For 6 crystals that contain copper, the density, mean nearest-neighbour distance and effective electron mass were computed with SIESTA using optB88-vdW. The values are collected in the table below.

| crystal | structure | density (g/cm³) | mean nearest-neighbour distance (Å) | electron mass (mₑ) |
|---|---|---|---|---|
| Na2CuCl3 | P-3m1 | 2.94 | 2.704 | 0.370 |
| Mg2ScCuS4 | I-42m | 2.65 | 2.404 | 1.116 |
| Mg2InCuS4 | I-42m | 3.25 | 2.404 | 0.198 |
| AlIn2Cu3O6 | C2/m | 5.78 | 1.925 | 0.452 |
| InCu7O4 | C2/m | 5.89 | 1.915 | 0.269 |
| Cu3AgO2 | R-3m | 6.26 | 1.913 | 1.034 |

The table shows a general tendency for the mean nearest-neighbour distance to decrease with increasing density, even if individual crystals depart from it. The tendency is not without exceptions. Thus Na2CuCl3 has a higher density than Mg2ScCuS4 (2.94 g/cm³ against 2.65 g/cm³), yet its mean nearest-neighbour distance is larger: 2.704 Å compared with 2.404 Å.